Below are 9 crystals that contain sulfur with their bulk modulus, minimum optical phonon frequency, Young's modulus and elastic constant C13, each calculated with PET-MAD-S 1.6 using UPET.

| crystal | bulk modulus (GPa) | min. optical phonon at Γ (cm⁻¹) | Young's modulus (GPa) | C13 (GPa) |
|---|---|---|---|---|
| Hg4Te3S (P-4m2) | 42 | 16.80 | 31.35 | 37.30 |
| Cd3TeSeS (P3m1) | 46 | 29.98 | 41.84 | 31.68 |
| MgCu4S5 (I-4) | 83 | 89.13 | 47.37 | 76.71 |
| Zn3Te2S (I4/mmm) | 43 | -131.84 | 65.43 | 28.88 |
| TiRe3Te4S4 (R3m) | 61 | 83.54 | 68.03 | 31.53 |
| GaInS3 (P6_3/mmc) | 80 | -142.72 | 77.30 | 47.71 |
| BeHgS2 (P-4m2) | 75 | 64.39 | 86.17 | 62.63 |
| LuAl2GaS6 (R3) | 91 | 91.22 | 90.38 | 57.68 |
| Zn3BeSeS3 (R3m) | 75 | 55.42 | 96.19 | 41.07 |

In this table, MgCu4S5 has the highest elastic constant C13, at 76.71 GPa, and Zn3Te2S the lowest, at 28.88 GPa. As a rule, the elastic constant C13 is higher where the bulk modulus is higher, with some exceptions. Compare TiRe3Te4S4 and Hg4Te3S. The bulk modulus is higher for TiRe3Te4S4 (61 GPa against 42 GPa), but the elastic constant C13 of TiRe3Te4S4 is lower (31.53 GPa against 37.30 GPa), contrary to the trend. The 4 crystals that contain tellurium have a mean elastic constant C13 of 32.35 GPa, and the others one of 57.16 GPa. Negative values in the frequency table below are how imaginary phonon frequencies are listed. Where one appears, the structure is not stable as given. Whether all of these crystals can actually be made is not something these calculations tell us. Some exist only on paper.